# Calculated electron affinity and ionisation energy of films with (100) faces

For 12 films with (100) faces, we calculated the electron affinity and ionisation energy with AM05, using SIESTA 5.4.2, and collect the results in the following table. We did not relax the structures again. They had already been relaxed with PBEsol.

| crystal | crystal structure | film | electron affinity (eV) | ionisation energy (eV) |
|---|---|---|---|---|
| Cd3Te2Se(100) | I-4m2 | 6.8 Å | 3.58 | 5.2 |
| HfPtGe2(100) | Pmn2_1 | 3.8 Å | 3.90 | 4.0 |
| GaIn2As3(100) | Imm2 | 8.4 Å | 3.68 | 4.8 |
| ZrHfO4(100) | Cmmm | 13.7 Å | 3.56 | 7.2 |
| InPb4Te5(100) | I4/mmm | 9.0 Å | 3.86 | 3.9 |
| NbCrO4(100) | I-4m2 | 3.9 Å | 4.55 | 4.9 |
| ZnSiN2(100) | Pna2_1 | 10.5 Å | 3.31 | 5.5 |
| In5BiSb4(100) | Imm2 | 9.3 Å | 3.55 | 4.3 |
| SiO2(100) | rutile | 18.9 Å | 3.94 | 8.4 |
| Zn2CdSeS2(100) | Imm2 | 7.9 Å | 3.67 | 5.9 |
| SiC(100) | Ama2 | 8.6 Å | 4.90 | 4.9 |
| Al2GaP2N(100) | Imm2 | 5.4 Å | 4.74 | 4.9 |

The highest ionisation energy in the table belongs to SiO2(100), with 8.4 eV, and the lowest ionisation energy to InPb4Te5(100), with 3.9 eV. No clear trend links the ionisation energy to the electron affinity in this table. Cd3Te2Se(100) and ZrHfO4(100) have nearly the same electron affinity (3.58 eV and 3.56 eV), but their ionisation energy differs clearly: 5.2 eV for Cd3Te2Se(100) and 7.2 eV for ZrHfO4(100). If the table is split into the 3 crystals that contain oxygen and the others, the mean ionisation energy is 6.8 eV for the first group and 4.8 eV for the second.